The electron affinity, ionisation energy and band gap listed here for 9 films with (100) faces are calculated values (r2SCAN, the unnamed code). All crystal structures had been relaxed with PBE before these calculations.

| crystal | crystal structure | film | electron affinity (eV) | ionisation energy (eV) | band gap (eV) |
|---|---|---|---|---|---|
| SnO2(100) | P4_2/nmc | 14.4 Å | 6.2 | 6.95 | 0.78 |
| Pb6Te2SeS3(100) | C2/m | 19.8 Å | 4.0 | 4.72 | 0.76 |
| HfWO4(100) | Pmn2_1 | 6.1 Å | 3.3 | 3.66 | 0.35 |
| In5AsP4(100) | Imm2 | 6.4 Å | 4.4 | 5.37 | 0.92 |
| Li3PSe2S2(100) | P-42_1m | 15.4 Å | 4.0 | 6.20 | 2.15 |
| GaIn2As2N(100) | Imm2 | 3.9 Å | 3.7 | 5.54 | 1.79 |
| MgCoO2(100) | Pmn2_1 | 9.8 Å | 3.2 | 4.17 | 0.95 |
| GaIn4Bi5(100) | I-4m2 | 4.8 Å | 3.9 | 4.58 | 0.70 |
| MgZn3Cd2O6(100) | C2 | 10.1 Å | 4.6 | 5.90 | 1.35 |

No crystal in the table exceeds SnO2(100) in electron affinity (6.2 eV), and none falls below MgCoO2(100) (3.2 eV). A larger electron affinity generally goes with a higher ionisation energy here, though not in every case. The tendency fails for Pb6Te2SeS3(100) compared with GaIn2As2N(100). Its electron affinity is larger (4.0 eV against 3.7 eV), but its ionisation energy is lower (4.72 eV against 5.54 eV).